Calculations with PBE in VASP 6.6.1 gave the mean nearest-neighbour distance and density shown here. The set covers 12 crystals that contain silicon. The mean atomic mass was not computed in these runs. It is set by the composition.

\begin{tabular}{lrrrr}
\hline
crystal & structure & mean atomic mass (u) & mean nearest-neighbour distance (Å) & density (g/cm³) \\
\hline
Mg2SiO4 & P6\_3mc & 20.10 & 1.718 & 3.05 \\
Si5Sn & Imm2 & 43.19 & 2.401 & 3.17 \\
Si5Ge3 & R3m & 44.79 & 2.389 & 3.45 \\
NbSi4C5 & R3m & 26.53 & 1.920 & 3.92 \\
Si6Ge2Sn3C & Cm & 56.83 & 2.321 & 4.49 \\
LuYSi2O7 & C2 & 39.28 & 1.750 & 5.02 \\
SiGe3O8 & Pmmm & 31.16 & 1.864 & 5.56 \\
Hf2Si3PbN8 & Pm & 54.32 & 1.843 & 6.59 \\
Ni3PdSi2Ge2 & Pm & 60.49 & 2.349 & 7.31 \\
HfSiS & P4/nmm & 79.55 & 2.603 & 7.92 \\
Ru2SiGe & P2\_1 & 75.71 & 2.428 & 9.00 \\
Pd5PtSi3 & Amm2 & 90.16 & 2.470 & 10.31 \\
\hline
\end{tabular}

- Top of the range in density: Pd5PtSi3, 10.31 g/cm³. Bottom: Mg2SiO4, 3.05 g/cm³.
- A higher density usually goes with a higher mean atomic mass in this table.
- SiGe3O8 goes against this. Its density is higher than that of Si5Ge3 (5.56 g/cm³ against 3.45 g/cm³). Yet its mean atomic mass is lower (31.16 u against 44.79 u).
- Density equals mean atomic mass divided by volume per atom. Si5Ge3 has heavier atoms than SiGe3O8. But they take more room, 21.541 Å³ per atom against 9.314 Å³. So Si5Ge3 is less dense.
- The same break in the trend appears for NbSi4C5 and Si5Sn. The density of NbSi4C5 (3.92 g/cm³) is higher than that of Si5Sn (3.17 g/cm³). Even so, the mean atomic mass of NbSi4C5 (26.53 u) is lower than that of Si5Sn (43.19 u).
- The volume per atom is 22.603 Å³ for Si5Sn and 11.239 Å³ for NbSi4C5. The extra room outweighs the heavier atoms. That is why Si5Sn is the less dense crystal.

The volumes here come from PBE. They are usually slightly larger than measured, so the densities are slightly low.